We worked through 9 crystals that contain tellurium in VASP 6.6.1, computing the Poisson's ratio, mean nearest-neighbour distance and shear modulus of each with PBEsol, and the results went into the table below.

| crystal | structure | Poisson's ratio | mean nearest-neighbour distance (Å) | shear modulus (GPa) |
|---|---|---|---|---|
| Be4Te3S | P-43m | 0.22 | 2.2631 | 45.1 |
| MgCdTe2 | I-42d | 0.35 | 2.7927 | 12.6 |
| Cd5TeSe4 | I-4m2 | 0.36 | 2.6596 | 14.9 |
| MgAlSbTe | R3m | 0.32 | 2.7010 | 18.4 |
| ZnBe3Te4 | P-43m | 0.25 | 2.4662 | 35.0 |
| Pb4Te2SeS | Pmmm | 0.26 | 3.1031 | 28.4 |
| Zn4Te3Se | P3m1 | 0.30 | 2.5561 | 24.3 |
| CdHg4Te5 | Imm2 | 0.35 | 2.8176 | 14.1 |
| AlInCu2Te4 | I-4 | 0.31 | 2.5951 | 22.9 |

The highest shear modulus in the table belonged to Be4Te3S (45.1 GPa), and the lowest shear modulus belonged to MgCdTe2 (12.6 GPa). There was a rough trend the other way round: a higher Poisson's ratio tended to come with a lower shear modulus. Take Cd5TeSe4 and MgCdTe2. Cd5TeSe4 had a higher Poisson's ratio (0.36 vs. 0.35) but a higher shear modulus (14.9 GPa vs. 12.6 GPa), which went against the trend.